**Band gap and mean nearest-neighbour distance of films with (11-20) faces**

This entry lists 17 films with (11-20) faces together with their band gap and mean nearest-neighbour distance, which I obtained from PBE calculations in the unnamed plane-wave code.

| crystal | crystal structure | film | band gap (eV) | mean nearest-neighbour distance (Å) |
|---|---|---|---|---|
| CoPt(11-20) | R-3m | 6.8 Å | 0.0 | 2.53 |
| NaSnP(11-20) | P6_3mc | 9.8 Å | 0.2 | 2.68 |
| Ga2O3(11-20) | R-3 | 7.6 Å | 2.1 | 1.86 |
| WN(11-20) | WC type | 8.6 Å | 0.0 | 2.14 |
| WMoN2(11-20) | P3m1 | 8.8 Å | 0.0 | 1.99 |
| Ni3CuSn2(11-20) | P-6m2 | 6.5 Å | 0.0 | 2.56 |
| BN(11-20) | wurtzite | 7.7 Å | 4.0 | 1.50 |
| GaAlP2(11-20) | R3m | 5.8 Å | 0.6 | 2.36 |
| In4P3N(11-20) | R3m | 10.2 Å | 0.5 | 2.40 |
| Zn3CdS4(11-20) | P3m1 | 5.9 Å | 2.3 | 2.32 |
| AlAg(11-20) | R-3m | 7.4 Å | 0.0 | 2.75 |
| In2CN(11-20) | R-3m | 10.0 Å | 0.0 | 2.31 |
| ZnCd3Te2Se2(11-20) | P3m1 | 11.1 Å | 1.3 | 2.64 |
| AlBSb2(11-20) | R3m | 6.1 Å | 0.0 | 2.26 |
| In2CO(11-20) | R3m | 9.2 Å | 0.0 | 2.16 |
| TaW2MoN4(11-20) | P3m1 | 5.8 Å | 0.0 | 2.07 |
| BaCaGa4P4(11-20) | P-3m1 | 7.9 Å | 0.2 | 2.46 |

AlAg(11-20) has the largest mean nearest-neighbour distance in the table, 2.75 Å, and BN(11-20) the smallest, 1.50 Å. In this set the mean nearest-neighbour distance does not follow the band gap in any clear way.